**Selenium-doped crystals: change in volume per atom and distance to the site's neighbours**

Calculated change in volume per atom and distance to the site's neighbours of 6 selenium-doped crystals (PBE, GPAW).

| crystal | crystal structure | defect | change in volume (%) | mean distance to neighbours (Å) |
|---|---|---|---|---|
| GaSb | zinc blende | Se-doped, cell of 32 atoms | -0.03 | 2.658 |
| Sc2PCl3 | P4/mmm | Se-doped, cell of 24 atoms | 1.08 | 2.741 |
| Cu3BiS3 | P2_12_12_1 | Se-doped, cell of 28 atoms | 0.90 | 2.530 |
| RbI | CsCl type | Se-doped, cell of 32 atoms | -1.01 | 3.805 |
| Si3N4 | I-43d | Se-doped, cell of 28 atoms | 6.10 | 2.257 |
| Ge3N4 | I-43d | Se-doped, cell of 28 atoms | 6.58 | 2.361 |

On the whole, the change in volume per atom is smaller where the distance to the site's neighbours is larger. Compared with Se-doped GaSb, Se-doped Sc2PCl3 has the larger distance to the site's neighbours (2.741 Å against 2.658 Å), yet its change in volume per atom of 1.08 % is larger than the -0.03 % of Se-doped GaSb. At 6.58 %, the change in volume per atom of Se-doped Ge3N4 is the largest change in volume per atom in the table. At -1.01 %, that of Se-doped RbI is the smallest change in volume per atom.